The table below lists the minimum direct gap, density, effective electron mass and volume per atom of 7 crystals that contain indium, all calculated with PBE in Quantum ESPRESSO. With PBE, calculated volumes are usually a little larger than measured ones. The densities are correspondingly slightly too low.

| crystal | structure | minimum direct gap (eV) | density (g/cm³) | electron mass (mₑ) | volume per atom (Å³) |
|---|---|---|---|---|---|
| ScZnInO4 | R3m | 1.8 | 5.280 | 0.3 | 12.99 |
| YSc2InN4 | I-4m2 | 0.8 | 5.698 | 0.3 | 12.74 |
| AlIn4P5 | R3m | 0.8 | 4.212 | 0.1 | 25.28 |
| Ga3In3WO12 | R3 | 2.2 | 6.918 | 0.3 | 11.74 |
| YInSi2O7 | C2 | 3.5 | 4.388 | 0.5 | 12.79 |
| YInN2 | P3m1 | 0.8 | 5.624 | 0.1 | 17.10 |
| Sc2AlGaIn2N6 | Cm | 1.7 | 5.037 | 0.2 | 13.75 |

A higher density usually goes together with a smaller volume per atom in this table. Not every pair follows this rule. With 5.624 g/cm³ against 4.388 g/cm³, YInN2 has a higher density than YInSi2O7, but its volume per atom is larger: 17.10 Å³ compared with 12.79 Å³. The higher density of YInN2 compared with YInSi2O7 comes from its heavier atoms. Their mean mass is 58 u, against 34 u for YInSi2O7, which outweighs the larger volume per atom of YInN2.